### Films that contain platinum: mean nearest-neighbour distance and surface energy

The chgnet package calculations with CHGNet 0.3.0 provided the mean nearest-neighbour distance and surface energy of the 14 films that contain platinum in the table.

| crystal | crystal structure | film | mean nearest-neighbour distance (Å) | surface energy (J/m²) |
|---|---|---|---|---|
| FeCoPt(11-20) | P3m1 | 6.6 Å | 2.452 | 1.254 |
| NiPt(101) | P4/mmm | 4.3 Å | 2.565 | 1.326 |
| MnPtSb(110) | half-Heusler | 8.8 Å | 2.674 | 0.508 |
| ScPt3(111) | Cu3Au type | 4.6 Å | 2.739 | 0.993 |
| CoPt(110) | P4/mmm | 7.5 Å | 2.533 | 1.278 |
| Cs2PtI6(111) | Fm-3m | 13.0 Å | 3.020 | 0.021 |
| Pt2SiGe(100) | Pmn2_1 | 5.5 Å | 2.450 | 0.707 |
| PtRh(11-20) | R-3m | 5.5 Å | 2.656 | 1.576 |
| CoNiPt(11-20) | P3m1 | 6.5 Å | 2.451 | 1.466 |
| CuPt(10-10) | R-3m | 4.7 Å | 2.552 | 1.192 |
| PtGe2(100) | Pnnm | 8.7 Å | 2.475 | 0.809 |
| TaPt3(100) | Pmmn | 6.8 Å | 2.719 | 0.842 |
| PtSi(010) | Pnma | 3.6 Å | 2.383 | 0.929 |
| PtSi2SnC2(010) | Imm2 | 6.5 Å | 1.983 | 1.182 |

The surface energy is highest for PtRh(11-20), at 1.576 J/m², and lowest for Cs2PtI6(111), at 0.021 J/m². No clear relation between the surface energy and the mean nearest-neighbour distance is apparent in the table. CuPt(10-10) and PtSi2SnC2(010) differ little in surface energy, 1.192 J/m² compared with 1.182 J/m², but considerably in mean nearest-neighbour distance, 2.552 Å compared with 1.983 Å.